For 12 point defects in crystals that contain oxygen, the maximum atomic spin moment and maximum gap near the Fermi level were obtained from AM05 calculations carried out with SIESTA 5.4.2, and the results are collected in the following table. The atomic positions and cell shapes had been optimized beforehand with r2SCAN.

```
crystal,crystal structure,defect,max. spin moment of an atom (μB),max. gap near the Fermi level (eV)
K3NbO8,I-42m,"K vacancy (12-fold site), cell of 23 atoms",0.120,2.526
LaInCu2O4,C2/m,"Hg-doped, cell of 32 atoms",0.127,1.333
SrSnO3,R-3,"In-doped, cell of 30 atoms",0.154,2.664
SnSiO4,C222_1,"Bi-doped, cell of 24 atoms",0.285,1.994
Si2N2O,Cmc2_1,"Rh-doped, cell of 30 atoms",0.503,2.793
CaCO3,R-3c,"Cl-doped, cell of 40 atoms",0.548,2.609
SiGeO4,Cmmm,"Ta-doped, cell of 24 atoms",0.632,2.461
Li2PNO2,Cmc2_1,25% C,0.656,4.379
YTaSi2O8,I-4,"Si vacancy (site 1 of 2), cell of 23 atoms",0.668,2.665
Al2O3,Pbcn,"Zr-doped, cell of 40 atoms",0.674,5.091
Ga2O3,C2/m,"Ga vacancy (4-fold site), cell of 29 atoms",0.788,2.013
Ti2GaCuO6,R3,"Mn-doped, cell of 40 atoms",4.261,0.957
```

No clear relation between the maximum atomic spin moment and the maximum gap near the Fermi level appears in this table.